The table below holds bulk modulus and longitudinal speed of sound for 11 crystals of four elements. All values were calculated with PET-OMAD-S using UPET 0.3.1.

```
crystal       structure  bulk modulus (GPa)  longitudinal speed of sound (km/s)
Hf2NbMoN4         P-6m2                 275                                 6.2
Zr3HfSi3Ge           Pm                 134                                 5.8
AlGaAg2Te4          I-4                  47                                 3.5
Al2InSbN2         I-4m2                 104                                 5.3
Ga4In2As3P3          Cm                  66                                 4.8
Mg4Ag3PdSb4       P-43m                  66                                 3.8
AlGaSbP            Pmm2                  63                                 5.0
Sc3Al2InN6           P1                 176                                 8.1
Sr3Ca3Zn2Au2       Amm2                  31                                 3.1
Zr2Si4Ge3C3        P3m1                 106                                 5.7
Zn2CdSe2S            Cm                  62                                 4.2
```

Range of longitudinal speed of sound: from 3.1 km/s for Sr3Ca3Zn2Au2 to 8.1 km/s for Sc3Al2InN6. Crystals with a higher longitudinal speed of sound mostly have a higher bulk modulus as well. AlGaSbP vs Mg4Ag3PdSb4: the longitudinal speed of sound of AlGaSbP is higher (5.0 km/s vs 3.8 km/s), its bulk modulus lower (63 GPa vs 66 GPa). Contrary to the trend.